Calculated minimum optical phonon frequency, formation energy, Drude plasma energy and basal-plane product of resistivity and mean free path for crystals that contain aluminium

All values in the table come from PBE calculations in VASP 6.6.1, and they cover the minimum optical phonon frequency, formation energy, Drude plasma energy and basal-plane product of resistivity and mean free path of 7 crystals that contain aluminium.

| crystal | structure | min. optical phonon at Γ (cm⁻¹) | formation energy (eV/atom) | Drude plasma energy (eV) | basal-plane product of resistivity and mean free path (×10⁻¹⁶ Ω m²) |
|---|---|---|---|---|---|
| TiAl2Ni | P3m1 | 95 | -0.2120 | 1.55 | 41.773 |
| AlNiCu | P3m1 | 105 | -0.1555 | 5.78 | 9.307 |
| AlNiCuW | P4mm | 132 | -0.1220 | 5.15 | 8.874 |
| Al4CuRh | I422 | 136 | -0.4314 | 6.34 | 8.828 |
| AlCo | R-3m | 203 | -0.2496 | 5.38 | 8.473 |
| AlCuMo2 | P4/mmm | 135 | -0.0034 | 5.91 | 8.376 |
| TaAlCoNi | P4mm | 135 | -0.4203 | 4.71 | 7.233 |

Where the minimum optical phonon frequency is higher, the basal-plane product of resistivity and mean free path tends to be smaller. Against this, AlCo has a higher minimum optical phonon frequency than TaAlCoNi (203 cm⁻¹ against 135 cm⁻¹), while its basal-plane product of resistivity and mean free path is larger: 8.473 ×10⁻¹⁶ Ω m² against 7.233 ×10⁻¹⁶ Ω m². A mean minimum optical phonon frequency of 117 cm⁻¹ holds for the 4 crystals that contain nickel, compared with 158 cm⁻¹ for the others.